Calculated effective hole mass, density and minimum direct gap for crystals of space group Cm

For 9 crystals of space group Cm I calculated the effective hole mass, density and minimum direct gap with r2SCAN, using VASP. The results are in the table below. Mean atomic masses are not from the calculations but from the formulas.

| crystal | hole mass (mₑ) | density (g/cm³) | mean atomic mass (u) | minimum direct gap (eV) |
|---|---|---|---|---|
| Ge3SnTe4 | 0.174 | 6.014 | 105.88 | 0.6 |
| AlGaIn2Sb3As | 0.077 | 5.240 | 95.82 | 0.4 |
| NaLiY2Te4 | 0.328 | 4.931 | 89.77 | 1.4 |
| Cd5SeS4 | 0.350 | 4.892 | 76.93 | 1.4 |
| Al5As4P | 0.289 | 3.457 | 46.56 | 2.3 |
| Al6SbAs2P3 | 0.305 | 3.223 | 43.87 | 1.1 |
| Y3Sc3AlN7 | 0.447 | 4.994 | 37.62 | 1.3 |
| Al3AsP2 | 0.423 | 2.837 | 36.30 | 2.4 |
| Al2Ga2SiO8 | 3.726 | 4.459 | 26.88 | 4.2 |

Of all entries, Al2Ga2SiO8 has the largest minimum direct gap, at 4.2 eV, and AlGaIn2Sb3As has the smallest, at 0.4 eV. Where the minimum direct gap is larger, the mean atomic mass is usually lower. One case against the trend: for NaLiY2Te4 the minimum direct gap is 1.4 eV and the mean atomic mass is 89.77 u, for Al6SbAs2P3 the minimum direct gap is 1.1 eV and the mean atomic mass is 43.87 u. The larger minimum direct gap here comes with the higher mean atomic mass.